## Listing of formation energy and Fermi velocity for crystals that contain palladium

Runs with PBEsol in Quantum ESPRESSO 7.5 give the formation energy and Fermi velocity of 17 crystals that contain palladium shown below. The atomic mass column needs no calculation. Each value derives from the formula. These calculations do not show whether all of these crystals can be made. Some exist only on paper.

| crystal | structure | formation energy (eV/atom) | mean atomic mass (u) | mean Fermi velocity (×10⁵ m/s) |
|---|---|---|---|---|
| MnNi2Pd | R3m | 0.13 | 69.69 | 2.04 |
| CoNiPd2 | P2/m | 0.09 | 82.62 | 2.51 |
| FeCo2Pd | Pmm2 | 0.08 | 70.03 | 2.65 |
| FeNi2Pd | R3m | 0.06 | 69.91 | 2.66 |
| MnCoPdPt | Pmmm | −0.11 | 103.84 | 2.75 |
| ZnNiPd2 | P4/mmm | −0.28 | 84.23 | 2.79 |
| CuAgPd2 | Heusler | 0.00 | 96.06 | 3.16 |
| FePd | NiAs type | 0.03 | 81.13 | 3.51 |
| TiHgPd2 | Heusler | −0.43 | 115.32 | 3.56 |
| HfAlPd2 | Heusler | −0.84 | 104.58 | 4.70 |
| ZrPd | CsCl type | −0.60 | 98.82 | 5.00 |
| AlGaFePd | P4mm | −0.53 | 64.74 | 5.32 |
| MnInAgPd | F-43m | −0.13 | 96.01 | 6.71 |
| MgZnPd2 | Heusler | −0.65 | 75.63 | 7.04 |
| LiPd | WC type | −0.40 | 56.68 | 7.51 |
| AgPd2Sn | F-43m | −0.30 | 109.86 | 9.41 |
| PdPtGe2 | P4mm | −0.45 | 111.69 | 9.50 |

Across the table, formation energies and Fermi velocities mostly move in opposite directions. Not every pair follows the rule. The formation energy of AgPd2Sn is higher than that of HfAlPd2, −0.30 eV/atom against −0.84 eV/atom, yet its Fermi velocity, 9.41 ×10⁵ m/s, is higher than that of HfAlPd2, 4.70 ×10⁵ m/s. At the top in Fermi velocity stands PdPtGe2 with 9.50 ×10⁵ m/s, at the bottom MnNi2Pd with 2.04 ×10⁵ m/s. Of the crystals listed, 4 contain nickel. Their mean Fermi velocity is 2.50 ×10⁵ m/s, that of the others 5.45 ×10⁵ m/s.